The table lists 9 crystals that contain bromine with their effective electron mass and density, calculated with r2SCAN+D3(BJ)-ATM in the unnamed plane-wave code.

```
crystal	structure	electron mass (mₑ)	density (g/cm³)
As2SeSBr2	P2_1/m	0.367	4.62
Nb2Br7Cl	Cm	1.941	4.49
As2SeSBrCl	Pm	0.410	4.28
Nb2Br5Cl3	Cm	2.107	4.14
Nb2Br3Cl5	P1	2.328	3.77
KBrO3	R3m	0.650	3.35
C5Br4	P2_1/c	1.664	3.25
Ti3Br5ClF6	C2	1.501	3.18
K2BrClO6	R3m	0.887	2.96
```

The density is of no clear help in judging the effective electron mass for these crystals. The 3 crystals that contain niobium have a mean effective electron mass of 2.125 mₑ, the others one of 0.913 mₑ.